Densities of states near the Fermi level for a set of crystals that contain gold

Calculations with revPBE in FLEUR MaX-R8.1 have given us the densities of states near the Fermi level of 7 crystals that contain gold, which are set out in the table below. The geometries entering these calculations come from an earlier relaxation with PBE. We list the mean atomic mass only for reference, since it follows from the chemical formula and not from the calculations.

| crystal | structure | DOS within 0.2 eV of the Fermi level (states/eV per atom) | mean atomic mass (u) |
|---|---|---|---|
| InAu | P4/mmm | 0.31 | 155.89 |
| LiAu2 | CdI2 type | 0.26 | 133.63 |
| InAuSn3 | Cc | 0.43 | 133.58 |
| In2AuSn2 | C2/m | 0.44 | 132.81 |
| NiAu | R-3m | 1.27 | 127.83 |
| Ce4Cu2AuPd | Pmmm | 2.28 | 123.87 |
| GaNiCuAu | F-43m | 0.46 | 97.23 |

Looking across the table, the mean atomic mass and the density of states near the Fermi level mostly move in opposite directions, so that a higher mean atomic mass usually comes with a lower density of states near the Fermi level. This tendency does not hold everywhere. InAu has a higher mean atomic mass than LiAu2 (155.89 u against 133.63 u), yet its density of states near the Fermi level of 0.31 states/eV per atom is higher than the 0.26 states/eV per atom of LiAu2.